Below are 9 crystals of space group Cmm2 that contain iridium. For each, the table gives lattice parameter b, mean nearest-neighbour distance and minimum optical phonon frequency, calculated with PET-OMat-S in UPET 0.3.1.

```
crystal      b (Å)  mean nearest-neighbour distance (Å)  min. optical phonon at Γ (cm⁻¹)
ZrCo5IrGe6  8.9599                                 2.45                             −118
Al5Cu4Ir3   8.2805                                 2.43                              −72
Cu5Ir3      7.5528                                 2.58                               60
Nb2IrWO8    6.9563                                 2.03                              109
TiIrRu2O8   6.4888                                 1.97                              109
NbIrRu2O8   6.6453                                 1.99                              123
NbVIr2O8    6.8232                                 1.98                              146
IrRuW2O8    6.8633                                 1.99                              153
VIr2RuO8    6.4228                                 1.96                              169
```

Lattice parameter b and mean nearest-neighbour distance tend to move together. Where the lattice parameter b is larger, the mean nearest-neighbour distance is mostly larger. One exception is ZrCo5IrGe6 compared with Cu5Ir3. The lattice parameter b of ZrCo5IrGe6 is larger (8.9599 Å against 7.5528 Å). Its mean nearest-neighbour distance, 2.45 Å, is still smaller than the 2.58 Å of Cu5Ir3. Cu5Ir3 has the largest mean nearest-neighbour distance in the table, at 2.58 Å. VIr2RuO8 has the smallest mean nearest-neighbour distance, at 1.96 Å.

Look at the signs in this table. A negative frequency here stands for an imaginary one. Imaginary frequencies mean the structure is not stable in this form. Not all of these crystals may be possible to make. The calculations do not settle this, and some exist only on paper.